### Films that contain sulfur: calculated work function and density of states near the Fermi level

This table gives the work function and density of states near the Fermi level of 12 films that contain sulfur. Every value was computed with LDA using VASP. Prior to these calculations, PBEsol was used to relax the structures.

| crystal | crystal structure | film | work function (eV) | DOS within 0.2 eV of the Fermi level (states/eV per atom) |
|---|---|---|---|---|
| NbVS4(010) | Cmmm | 16.6 Å | 5.6 | 0.6 |
| Ir3Ru3S2O10(010) | – | 10 Å, S at the surface | 5.6 | 0.6 |
| Ni3Te2S(10-10) | – | 10 Å, S at the surface | 5.6 | 0.7 |
| Co3Se3S(001) | – | 11 Å, S at the surface | 5.5 | 0.9 |
| NiS2(001) | Pa-3 | 8.3 Å | 5.2 | 0.6 |
| MoCS(010) | Cmc2_1 | 10.1 Å | 4.9 | 0.3 |
| Sn4S5(001) | I4/m | 11.1 Å | 4.8 | 0.5 |
| RbFeS2(001) | C2/c | 7.2 Å | 4.7 | 0.7 |
| Hf2S(10-10) | P6_3/mmc | 11.6 Å | 4.1 | 0.7 |
| TiS(11-20) | WC type | 6.4 Å | 4.0 | 1.0 |
| TiVS2(010) | Pmc2_1 | 17.4 Å | 3.2 | 0.7 |
| LuS(001) | – | 11 Å, Lu at the surface | 2.8 | 0.5 |

Sorted by density of states near the Fermi level, the crystals fall in no recognizable order of work function.